**Table of density of states near the Fermi level, surface energy and work function for films that contain antimony**

This table covers 12 films that contain antimony. For each crystal it gives density of states near the Fermi level, surface energy and work function, as calculated with PBE in GPAW.

| crystal | crystal structure | film | DOS within 0.2 eV of the Fermi level (states/eV per atom) | surface energy (J/m²) | work function (eV) |
|---|---|---|---|---|---|
| InSb2P3(11-20) | P-6m2 | 7.0 Å | 0.30 | 0.14 | 4.490 |
| AlSb(100) | I-4m2 | 5.5 Å | 0.31 | 0.22 | 4.131 |
| In2SbAs(11-20) | R-3m | 4.1 Å | 0.34 | 0.33 | 4.696 |
| YSb(001) | rock salt | 15.5 Å | 0.12 | 0.53 | 4.124 |
| AlNi2Sb(110) | Pmm2 | 4.8 Å | 0.70 | 0.61 | 4.409 |
| Ni3Sn2Sb2(001) | C2/m | 15.5 Å | 0.50 | 0.64 | 4.168 |
| Ga2Ni3Sb2(110) | C2/m | 3.6 Å | 0.58 | 0.74 | 4.390 |
| In2Ni3Sb2(001) | C2/m | 5.1 Å | 0.53 | 0.76 | 4.300 |
| NiSb2(100) | Pnnm | 13.1 Å | 0.41 | 0.99 | 4.417 |
| MnPtSb(110) | half-Heusler | 4.4 Å | 0.72 | 0.99 | 4.401 |
| InNi2Sb(100) | Pmn2_1 | 5.7 Å | 0.69 | 1.08 | 4.498 |
| TaCoSb(110) | half-Heusler | 6.3 Å | 0.56 | 1.15 | 4.451 |

The density of states near the Fermi level ranges from 0.12 states/eV per atom for YSb(001) to 0.72 states/eV per atom for MnPtSb(110). The table shows a tendency. As the density of states near the Fermi level grows, the surface energy mostly grows as well. The tendency fails for AlNi2Sb(110) and NiSb2(100). The density of states near the Fermi level is 0.70 states/eV per atom for AlNi2Sb(110) and 0.41 states/eV per atom for NiSb2(100). The surface energy is 0.61 J/m² for AlNi2Sb(110) and 0.99 J/m² for NiSb2(100), so that of AlNi2Sb(110) is lower. Another departure from the tendency involves MnPtSb(110) and TaCoSb(110). Of the two, MnPtSb(110) has the higher density of states near the Fermi level (0.72 states/eV per atom versus 0.56 states/eV per atom). Its surface energy is lower, however, with 0.99 J/m² versus 1.15 J/m² for TaCoSb(110).